The following table gives calculated volume per atom, formation energy and density for 15 crystals of space group I4/mmm. The calculations used SevenNet-l3i5 as implemented in SevenNet 0.13.0. The mean atomic mass is given by the composition alone and requires no calculation of the crystal.

| crystal | volume per atom (Å³) | formation energy (eV/atom) | density (g/cm³) | mean atomic mass (u) |
|---|---|---|---|---|
| Ga2BC2 | 10.84 | 0.560 | 5.3 | 34.9 |
| Fe2CoNi | 10.90 | -0.080 | 8.7 | 57.3 |
| Ge2SnTe3 | 29.20 | -0.131 | 6.1 | 107.8 |
| MnPd3 | 15.28 | -0.239 | 10.2 | 93.5 |
| VPd3 | 14.83 | -0.240 | 10.4 | 92.6 |
| Pt3W | 15.59 | -0.270 | 20.5 | 192.3 |
| TlNi2Se2 | 20.21 | -0.278 | 7.9 | 95.9 |
| Ta3NbRu4 | 16.11 | -0.283 | 13.4 | 130.0 |
| SrCu2Ge2 | 18.90 | -0.373 | 6.3 | 72.0 |
| HfH2 | 8.68 | -0.476 | 11.5 | 60.2 |
| BaMnSb2 | 31.02 | -0.480 | 5.8 | 108.9 |
| MgPd3 | 15.74 | -0.484 | 9.1 | 85.9 |
| Ba2PbO4 | 18.51 | -1.981 | 7.0 | 78.0 |
| SrLi2Ta2O7 | 12.27 | -2.807 | 6.5 | 47.9 |
| Zr2HfO6 | 11.22 | -3.339 | 7.5 | 50.8 |

Where the mean atomic mass is higher, the volume per atom is usually larger too. One departure from the trend concerns MnPd3 and SrCu2Ge2. The mean atomic mass is 93.5 u for MnPd3 and 72.0 u for SrCu2Ge2, while the volume per atom is 15.28 Å³ and 18.90 Å³ respectively, so the volume per atom of MnPd3 is smaller. Of all entries, the largest volume per atom belongs to BaMnSb2 (31.02 Å³) and the smallest volume per atom to HfH2 (8.68 Å³).